Calculations with PBE in Quantum ESPRESSO 7.5 have now been completed for 8 crystals of space group R3m, and the table presents the resulting formation energy and minimum optical phonon frequency. The mean atomic mass listed in the table is not a result of the calculations but follows directly from the chemical formula.

| crystal | formation energy (eV/atom) | mean atomic mass (u) | min. optical phonon at Γ (cm⁻¹) |
|---|---|---|---|
| NbSiC2 | 0.096 | 36.25 | 141.75 |
| TiSiC2 | -0.117 | 24.99 | 169.60 |
| GaAlSb2 | -0.169 | 85.06 | 46.24 |
| CoPtSeO | -0.293 | 87.25 | 104.48 |
| InCuSeS | -0.409 | 72.35 | 38.54 |
| MnCdSe2 | -0.507 | 81.32 | 40.14 |
| CsScPBr | -1.257 | 72.19 | 54.51 |
| BaPbSO | -1.506 | 98.15 | 33.91 |

Among all entries, the minimum optical phonon frequency is highest for TiSiC2, with 169.60 cm⁻¹, and lowest for BaPbSO, with 33.91 cm⁻¹. Crystals with a higher formation energy tend to have a higher minimum optical phonon frequency as well, although the relation is not strict. This does not hold for InCuSeS and CsScPBr. The formation energy is -0.409 eV/atom for InCuSeS and -1.257 eV/atom for CsScPBr, while the minimum optical phonon frequency is 38.54 cm⁻¹ and 54.51 cm⁻¹, so the minimum optical phonon frequency of InCuSeS is lower.